## Computed values of bulk modulus, Poisson's ratio, minimum optical phonon frequency and maximum zone-centre phonon frequency without LO shift for crystals that contain lead

Listed below are 10 crystals that contain lead with their bulk modulus, Poisson's ratio, minimum optical phonon frequency and maximum zone-centre phonon frequency without LO shift, as computed with MACE-MPA-0 in MACE.

\begin{tabular}{lrrrr}
\hline
crystal & bulk modulus (GPa) & Poisson's ratio & min. optical phonon at Γ (cm⁻¹) & max. phonon at Γ, no LO shift (cm⁻¹) \\
\hline
Zr2SiPb (Pmn2\_1) & 83 & 0.280 & 62.33 & 318.29 \\
Pb2SeS (Pmmn) & 47 & 0.293 & -27.57 & 188.27 \\
SrRu2PbO6 (Fm-3m) & 165 & 0.363 & -187.65 & 644.50 \\
Si6SnPb (P-42m) & 65 & 0.319 & 61.03 & 388.54 \\
Ba2Zr3PbO9 (P4/mmm) & 154 & 0.280 & -94.18 & 742.65 \\
AlAgPbTe4 (I-4) & 20 & 0.353 & 27.58 & 277.35 \\
InPbS2 (P4/mmm) & 54 & 0.331 & 24.97 & 144.70 \\
SiGePbN4 (Pm) & 94 & 0.342 & 38.91 & 790.53 \\
Ba4PbO5 (I4/m) & 69 & 0.288 & -223.05 & 275.88 \\
Li4MgPbO4 (C2/m) & 72 & 0.281 & -112.16 & 593.50 \\
\hline
\end{tabular}

In general, the bulk modulus is higher where the maximum zone-centre phonon frequency without LO shift is higher. Although AlAgPbTe4 has a higher maximum zone-centre phonon frequency without LO shift than InPbS2 (277.35 cm⁻¹ and 144.70 cm⁻¹), its bulk modulus of 20 GPa is lower than the 54 GPa of InPbS2. Averaged over the 4 crystals that contain oxygen, the maximum zone-centre phonon frequency without LO shift is 564.13 cm⁻¹. Over the other crystals it is 351.28 cm⁻¹. SiGePbN4 has the highest maximum zone-centre phonon frequency without LO shift in the table, 790.53 cm⁻¹. The lowest value, 144.70 cm⁻¹, belongs to InPbS2.

By convention, the table reports imaginary phonon frequencies with a negative sign. Any such frequency means that the structure is unstable in the form considered. The calculations do not indicate which of these crystals can actually be made, and certain of them have been described only in theory.